# Calculated mean nearest-neighbour distance, work function, surface energy and density of states near the Fermi level of films that contain niobium

Below are mean nearest-neighbour distance, work function, surface energy and density of states near the Fermi level of 11 films that contain niobium, calculated with LDA using VASP.

| crystal | crystal structure | film | mean nearest-neighbour distance (Å) | work function (eV) | surface energy (J/m²) | DOS within 0.2 eV of the Fermi level (states/eV per atom) |
|---|---|---|---|---|---|---|
| NbWO4(100) | Cmmm | 6.9 Å | 1.9316 | 5.4 | 1.744 | 0.73 |
| TaNbAsP(100) | Imm2 | 5.0 Å | 2.4614 | 4.8 | 2.857 | 0.81 |
| TiTaNbMo3(010) | Cmm2 | 9.1 Å | 2.6764 | 4.8 | 2.695 | 1.03 |
| NbWMo(010) | Fmm2 | 4.5 Å | 2.5810 | 4.8 | 3.083 | 1.04 |
| NbWB2(010) | Amm2 | 6.4 Å | 2.0297 | 4.7 | 4.275 | 0.51 |
| Ta2NbCN2(010) | Amm2 | 18.2 Å | 2.0590 | 4.7 | 3.817 | 0.39 |
| TiNb2Al9(100) | C2/m | 6.8 Å | 2.6361 | 4.5 | 1.931 | 0.65 |
| Ta2NbAl9(100) | C2/m | 4.2 Å | 2.6665 | 4.5 | 2.457 | 1.14 |
| TaNbN2(11-20) | P-6m2 | 7.3 Å | 2.1190 | 4.5 | 3.495 | 0.52 |
| NbW(100) | Cmmm | 8.0 Å | 2.6553 | 4.2 | 3.639 | 0.97 |
| TaNb2CN2(010) | Immm | 8.8 Å | 2.1344 | 3.7 | 1.639 | 0.48 |

As a rule, the entries with a larger mean nearest-neighbour distance are also those with a higher density of states near the Fermi level. TaNb2CN2(010) and NbWO4(100) go against this: TaNb2CN2(010) has the larger mean nearest-neighbour distance of the two (2.1344 Å against 1.9316 Å), yet its density of states near the Fermi level is lower, 0.48 states/eV per atom against 0.73 states/eV per atom. The largest mean nearest-neighbour distance in the table belongs to TiTaNbMo3(010), at 2.6764 Å, and the smallest to NbWO4(100), at 1.9316 Å.